### Results for crystals that contain scandium: minimum direct gaps

Calculations with PBEsol in FLEUR MaX-R8.1 give the minimum direct gaps of 10 crystals that contain scandium, collected in the table. These calculations start from structures relaxed with r2SCAN. The mean atomic mass requires no calculation, as the formula determines it.

| crystal | structure | minimum direct gap (eV) | mean atomic mass (u) |
|---|---|---|---|
| Sc2GaN3 | P-3m1 | 1.92 | 33.61 |
| ScNbO4 | P-4m2 | 2.16 | 33.64 |
| ScGa2N3 | Immm | 1.67 | 37.74 |
| Sc3InN4 | P4/mmm | 0.28 | 38.21 |
| YSc4InN6 | C2/m | 1.41 | 38.97 |
| Sc2In2BN5 | R3m | 1.35 | 40.04 |
| YSc2InN4 | Cmmm | 0.72 | 43.71 |
| YSc2InN4 | P4/mmm | 0.25 | 43.71 |
| YScInN3 | I4mm | 0.60 | 48.45 |
| ScNiSb | half-Heusler | 1.23 | 75.14 |

The largest minimum direct gap belongs to ScNbO4 (2.16 eV), the smallest to YSc2InN4 (P4/mmm) (0.25 eV). Crystals with a higher mean atomic mass tend to have a smaller minimum direct gap. ScNiSb departs from this trend: its mean atomic mass of 75.14 u exceeds the 38.21 u of Sc3InN4, yet its minimum direct gap of 1.23 eV is larger than the 0.28 eV of Sc3InN4. ScGa2N3 (mean atomic mass 37.74 u, minimum direct gap 1.67 eV) and Sc3InN4 (mean atomic mass 38.21 u, minimum direct gap 0.28 eV) match in mean atomic mass but not in minimum direct gap. The mean minimum direct gap is 0.77 eV among the 6 crystals that contain indium and 1.75 eV among the others.